Below, 6 films with (001) faces are compared by their density of states near the Fermi level and work function. Every entry is a calculated result, obtained with PBE in CP2K 2026.2.

| crystal | crystal structure | film | DOS within 0.2 eV of the Fermi level (states/eV per atom) | work function (eV) |
|---|---|---|---|---|
| Au(001) | – | 12 Å, Au at the surface | 0.3 | 4.984 |
| NbGe2(001) | I4/mmm | 12.7 Å | 0.4 | 4.276 |
| PdGe(001) | Pnma | 6.3 Å | 0.5 | 4.356 |
| WMo(001) | Imma | 17.8 Å | 0.6 | 4.639 |
| Mo(001) | bcc | 9.5 Å | 0.9 | 3.871 |
| ReMo2(001) | Fmmm | 13.2 Å | 1.1 | 4.250 |

Crystals with a larger work function tend to have a lower density of states near the Fermi level. WMo(001) and NbGe2(001) run against this tendency. WMo(001) has the larger work function (4.639 eV against 4.276 eV), yet its density of states near the Fermi level is higher (0.6 states/eV per atom against 0.4 states/eV per atom). The density of states near the Fermi level ranges from 0.3 states/eV per atom for Au(001) to 1.1 states/eV per atom for ReMo2(001).